Calculated density and maximum zone-centre phonon frequency without LO shift of crystals of three elements

For 13 crystals of three elements, we calculated the density and maximum zone-centre phonon frequency without LO shift with PET-OMAD-S, using UPET. The results are collected in the table below. The mean atomic mass is not a result of the calculations. It follows directly from the formula.

```
crystal    structure  mean atomic mass (u)  density (g/cm³)  max. phonon at Γ, no LO shift (cm⁻¹)
Ca2CdH6       I4/mmm                  22.1            3.390                                1351.0
Ge5SnN8           Pm                  42.4            5.424                                 900.9
LiTaO3        P6_322                  47.2            8.028                                 847.0
Li6AsP        P4/mmm                  18.4            2.137                                 449.8
WSiGe         Pmc2_1                  94.9           10.651                                 434.9
AlWS4           Cmmm                  56.5            5.054                                 434.8
WMoSi4          Cmme                  65.4            8.144                                 420.5
TiV4Mo         F-43m                  57.9            6.874                                 402.5
Al2CoNi       P4/mmm                  42.9            6.195                                 373.4
TiAlW2        P4/mmm                 110.6           11.940                                 358.1
Ga4In3As7        R3m                  82.0            5.421                                 257.3
Rb5NaSe3       P-62m                  76.4            3.166                                 229.2
TaNbRu6       P4/mmm                 110.0           12.799                                 216.8
```

Ca2CdH6 has the highest maximum zone-centre phonon frequency without LO shift in the table, 1351.0 cm⁻¹, and TaNbRu6 the lowest, 216.8 cm⁻¹. As a rule, the mean atomic mass tends to be lower where the maximum zone-centre phonon frequency without LO shift is higher. Against the tendency, the mean atomic mass of WSiGe is higher than that of Al2CoNi (94.9 u against 42.9 u), even though WSiGe has the higher maximum zone-centre phonon frequency without LO shift (434.9 cm⁻¹ against 373.4 cm⁻¹). WSiGe and AlWS4 have nearly the same maximum zone-centre phonon frequency without LO shift (434.9 cm⁻¹ and 434.8 cm⁻¹), but clearly different mean atomic mass: 94.9 u against 56.5 u.